Crystals of space group Pmma: volume per atom and density

Logged here are 19 crystals of space group Pmma with their volume per atom and density, computed at the r2SCAN level using GPAW. The mean atomic mass is not a calculated result. It follows directly from the formula.

```
crystal    mean atomic mass (u)  volume per atom (Å³)  density (g/cm³)
Pb2TeSe                   155.2                 32.55              7.9
NbPt                      144.0                 16.25             14.7
Te                        127.6                 32.48              6.5
InAu3O2                   123.0                 19.34             10.6
NbCd                      102.7                 18.99              9.0
NbAg                      100.4                 17.37              9.6
CuAg                       85.7                 14.54              9.8
ScHfGa4                    83.7                 17.28              8.0
Ba2SO                      80.7                 26.51              5.1
SiSn                       73.4                 26.93              4.5
SrGaSi                     61.8                 23.90              4.3
Li2BiSbS4                  59.1                 20.83              4.7
InCu3O2                    56.2                 15.45              6.0
IrMoO5                     52.6                 11.35              7.7
SiGe                       50.4                 21.47              3.9
MgZn                       44.8                 17.30              4.3
Si3Ge                      39.2                 20.82              3.1
Si5Ge                      35.5                 20.62              2.9
SiC                        20.0                 10.66              3.1
```

Where the mean atomic mass is higher, the density is mostly higher as well, though not in every case. It does not hold for Pb2TeSe against CuAg: mean atomic mass 155.2 u against 85.7 u, but density 7.9 g/cm³ against 9.8 g/cm³, so the density of Pb2TeSe is lower. The lower density of Pb2TeSe comes entirely from the room its atoms take up (32.55 Å³ per atom, against 14.54 Å³ for CuAg), which outweighs their greater mass. Of the crystals listed, 3 contain niobium. Their mean density is 11.1 g/cm³, whilst the others come to 5.8 g/cm³.